Crystals of space group P-6m2 that contain nitrogen and their mean nearest-neighbour distance, density of states near the Fermi level and formation energy

Below you'll find the mean nearest-neighbour distance, density of states near the Fermi level and formation energy of 10 crystals of space group P-6m2 that contain nitrogen. Everything was calculated in VASP 6.6.1 at the rVV10 level. Just to be clear, the mean atomic mass comes from the formula, not from the calculations.

```
crystal   mean nearest-neighbour distance (Å)  DOS within 0.2 eV of the Fermi level (states/eV per atom)  formation energy (eV/atom)  mean atomic mass (u)
InBN2                                   1.887                                                      0.117                       1.170                 38.41
OsBrN                                   2.421                                                      0.875                       0.853                 94.71
ReBrN                                   2.400                                                      0.647                       0.491                 93.37
TcBrN                                   2.379                                                      0.816                       0.373                 63.64
Ga2PN                                   2.128                                                      0.123                       0.335                 46.11
WBrN                                    2.401                                                      0.826                       0.215                 92.58
Ga2IN                                   2.470                                                      0.186                      -0.065                 70.09
Al2IN                                   2.434                                                      0.182                      -0.374                 48.72
TaW2CN2                                 2.227                                                      0.330                      -0.518                 98.11
TaMo2CN2                                2.221                                                      0.334                      -0.590                 68.81
```

Of all the crystals listed, InBN2 comes out with the highest formation energy, 1.170 eV/atom, while TaMo2CN2 has the lowest, -0.590 eV/atom. Sorting by mean atomic mass doesn't put formation energy in any recognisable order here.